**Crystals that contain boron with their calculated density and volume per atom**

Below are 16 crystals that contain boron with their density and volume per atom. The values come from r2SCAN calculations run in the unnamed plane-wave code.

```
crystal,structure,density (g/cm³),volume per atom (Å³)
AlIn3B2Sb6,C222,5.586,27.836
GaBSb2,R3m,5.773,23.303
In3BP3N,Amm2,4.988,19.232
La2B3C,Amm2,4.728,18.864
Zr4In2BO,P-3m1,6.907,18.673
Hf4In2BO,P-3m1,11.236,17.927
Ti6Ga2B,P-62m,5.299,15.232
LuRh3B2,P6/mmm,10.872,12.863
ThB2C,R-3m,8.890,12.406
NiMo3B3,Cmcm,8.780,10.240
CoMo3B3,Cmcm,8.839,10.177
NdB6,Pm-3m,4.910,10.102
Ni6Si2B,P-62m,7.735,9.997
Co8B3C,C2/m,7.861,9.081
InB3N4,P3m1,5.301,7.959
FeNiB2,P2_1/m,7.322,7.720
```

Sorted by volume per atom, the crystals show no orderly pattern in their densities. Density equals mean atomic mass over volume per atom. In u and Å³, the conversion to g/cm³ is a factor of 1.6605. AlIn3B2Sb6 has the largest volume per atom in the table, 27.836 Å³. The smallest volume per atom belongs to FeNiB2, at 7.720 Å³.